### Lattice parameter b, lattice parameter c and density of states near the Fermi level across crystals of space group Pmm2 that contain silver, calculated values

I ran vdW-DF-C09 calculations in SIESTA for 9 crystals of space group Pmm2 that contain silver and collected their lattice parameter b, lattice parameter c and density of states near the Fermi level in the table below.

| crystal | b (Å) | c (Å) | DOS within 0.2 eV of the Fermi level (states/eV per atom) |
|---|---|---|---|
| Cu3Ag3Sn2 | 5.7979 | 4.99 | 0.3 |
| In2CuAg4Au | 5.8313 | 5.13 | 0.3 |
| In2CuAg4Pd | 5.6597 | 5.13 | 0.3 |
| In2NiCuAg4 | 5.6084 | 5.09 | 0.4 |
| HfAg5Sn2 | 5.9563 | 5.36 | 0.4 |
| ZrAg5Sn2 | 6.0044 | 5.34 | 0.4 |
| TiAlAg6 | 5.6093 | 4.98 | 0.5 |
| NbAg5Sn2 | 5.8331 | 5.41 | 0.5 |
| Co2NiAg | 4.1863 | 4.49 | 1.2 |

In general, a larger lattice parameter c goes with a larger lattice parameter b in this set, with some exceptions. I find that NbAg5Sn2 and ZrAg5Sn2 break the tendency. NbAg5Sn2 has the larger lattice parameter c (5.41 Å to 5.34 Å), while its lattice parameter b, 5.8331 Å, is smaller than that of ZrAg5Sn2, 6.0044 Å. No crystal in the table exceeds ZrAg5Sn2 in lattice parameter b (6.0044 Å), and none falls below Co2NiAg (4.1863 Å).